## Minimum optical phonon frequency, mean nearest-neighbour distance and maximum zone-centre phonon frequency without LO shift calculated for crystals that contain aluminium

This memo collects calculated minimum optical phonon frequency, mean nearest-neighbour distance and maximum zone-centre phonon frequency without LO shift for 16 crystals that contain aluminium. The calculations were run with PET-OMAD-S in UPET 0.3.1.

```
crystal     structure  min. optical phonon at Γ (cm⁻¹)  mean nearest-neighbour distance (Å)  max. phonon at Γ, no LO shift (cm⁻¹)
NbAlC2          P-6m2                           201.77                                2.189                                   578
TiAl6Mo          C2/m                           163.52                                2.671                                   360
Ti2AlCu          Pmmm                           155.85                                2.614                                   332
AlGa4P5           I-4                           105.55                                2.356                                   420
Al3Cu2Ir       P4/mmm                           104.11                                2.567                                   380
Al2AsP          F-43m                            71.48                                2.396                                   410
GaAlSb2          R-3m                            68.98                                2.843                                   208
AlGa2SbAs2       Imm2                            63.43                                2.499                                   348
AlIn6N7         I-4m2                            59.87                                2.109                                   624
AlIn5P6         P-4m2                            48.07                                2.503                                   407
ScAlInAs3        Imm2                            42.99                                2.547                                   342
AlGa3Bi3P          Cm                            24.90                                2.548                                   366
AlInSbAs3        Imm2                           -29.77                                2.585                                   318
Al2Cu           P-3m1                           -49.83                                2.554                                   327
AlGaIn2S6       P-6m2                          -130.65                                2.434                                   444
Y2ScAlN4         Pmm2                          -280.28                                2.086                                   653
```

In most cases, a larger mean nearest-neighbour distance goes together with a lower maximum zone-centre phonon frequency without LO shift. Comparing TiAl6Mo with Al2Cu shows an exception. The mean nearest-neighbour distance of TiAl6Mo is larger (2.671 Å against 2.554 Å), while its maximum zone-centre phonon frequency without LO shift is higher (360 cm⁻¹ against 327 cm⁻¹). The mean nearest-neighbour distance ranges from 2.086 Å for Y2ScAlN4 to 2.843 Å for GaAlSb2. For reading the phonon table: a negative frequency is an imaginary one, and its presence means that this form of the structure is not stable.